Computed values of Young's modulus, mean nearest-neighbour distance, elastic constant C12 and elastic constant C11 for crystals that contain hafnium

Calculations with PBEsol in VASP were carried out for 6 crystals that contain hafnium, and the resulting Young's modulus, mean nearest-neighbour distance, elastic constant C12 and elastic constant C11 are tabulated below.

```
crystal                Young's modulus (GPa)  mean nearest-neighbour distance (Å)  C12 (GPa)  C11 (GPa)
Zr2HfC3 (I4/mmm)                         425                               2.3138        149     470.54
Sr2HfGeO6 (Fm-3m)                        273                               2.0889        108     334.46
HfIrAs (half-Heusler)                    170                               2.6260        143     245.56
HfAu2 (I4/mmm)                           110                               2.8702        187     191.93
ZrHfGe2 (P4/mmm)                         134                               2.6940        142     190.16
HfInAu (half-Heusler)                    152                               2.7631         97     187.79
```

Of the crystals listed, HfAu2 has the largest mean nearest-neighbour distance (2.8702 Å), while Sr2HfGeO6 has the smallest mean nearest-neighbour distance (2.0889 Å). As a rule, though not without exceptions, the Young's modulus is lower for those crystals whose mean nearest-neighbour distance is larger. If Zr2HfC3 is compared with Sr2HfGeO6, the tendency is seen to be reversed. The mean nearest-neighbour distance of Zr2HfC3 (2.3138 Å) is larger than that of Sr2HfGeO6 (2.0889 Å), whereas its Young's modulus (425 GPa) is higher than that of Sr2HfGeO6 (273 GPa).